Computed ionisation energy and band gap of films with (010) faces

Listed here are 15 films with (010) faces, each with its ionisation energy and band gap as calculated in SIESTA at the PBEsol level. These calculations start from structures that had already been relaxed with PBE.

```
crystal          crystal structure             film  ionisation energy (eV)  band gap (eV)
Ca4TeCI2(010)                 C2/m            4.2 Å                   3.026            1.5
Sc2GaN3(010)                  Immm            9.0 Å                   4.026            0.9
SiGeSn(010)                     Cm  8.4 Å, H-capped                   4.591            1.2
Ga3InAs4(010)                   Cm           10.4 Å                   4.997            1.0
AlBN2(010)                      Cm            5.4 Å                   5.109            2.2
Al3InSb2P2(010)                 Cm            4.2 Å                   5.292            1.7
HfTiS4(010)                     Pc           11.9 Å                   5.780            0.4
Zn4CdTeS4(010)                 R3m            4.0 Å                   6.013            2.8
TaNbO5(010)                     Cm            9.6 Å                   6.027            1.9
Ga2S3(010)                      Cc            9.8 Å                   6.092            1.8
ZrHfO4(010)                     Pc           15.2 Å                   6.879            3.4
YTaO4(010)                    P2/c            5.5 Å                   7.493            4.6
SiGeO4(010)                   Cmmm            9.3 Å                   7.612            1.7
TiO2(010)                     Pbca            4.6 Å                   7.972            3.3
CaF2(010)                     Pnma            3.6 Å                   9.025            8.0
```

- Crystals with a larger band gap mostly have a higher ionisation energy as well, although the trend is not strict.
- The tendency does not hold for Zn4CdTeS4(010) and SiGeO4(010). Although the band gap of Zn4CdTeS4(010) is larger (2.8 eV against 1.7 eV), its ionisation energy is lower than that of SiGeO4(010) (6.013 eV against 7.612 eV).
- The highest ionisation energy in the table belongs to CaF2(010) (9.025 eV), and the lowest to Ca4TeCI2(010) (3.026 eV).
- Averaged over the 5 crystals that contain oxygen, the ionisation energy is 7.197 eV, compared with 5.395 eV for the rest.